The table below lists the work function, density of states near the Fermi level and surface energy of 7 films with (100) faces, as calculated with PBE in ABINIT 10.8.3.

```
crystal        crystal structure    film  work function (eV)  DOS within 0.2 eV of the Fermi level (states/eV per atom)  surface energy (J/m²)
InBi(100)                 P4/nmm  14.9 Å                 4.0                                                      0.438                  0.390
ZrSi(100)                   Pnma   3.5 Å                 3.0                                                      0.876                  2.286
TiAl2(100)                  Cmmm   7.9 Å                 4.2                                                      0.778                  1.747
ZrGa3(100)                I4/mmm   5.9 Å                 4.0                                                      0.612                  1.426
ZrPtGe2(100)              Pmn2_1   8.2 Å                 4.1                                                      0.529                  1.150
ZrInCuBi(100)             P4/nmm   6.3 Å                 4.0                                                      0.621                  0.825
TiIrSi2(100)              Pmn2_1   5.9 Å                 4.6                                                      0.636                  1.369
```

The table showed a tendency for the surface energy to be higher in crystals where the density of states near the Fermi level was higher. One exception was ZrInCuBi(100), whose density of states near the Fermi level of 0.621 states/eV per atom was higher than the 0.612 states/eV per atom of ZrGa3(100), while its surface energy, 0.825 J/m², was lower than that of ZrGa3(100), 1.426 J/m². The highest surface energy in the table was that of ZrSi(100) (2.286 J/m²), and the lowest was that of InBi(100) (0.390 J/m²).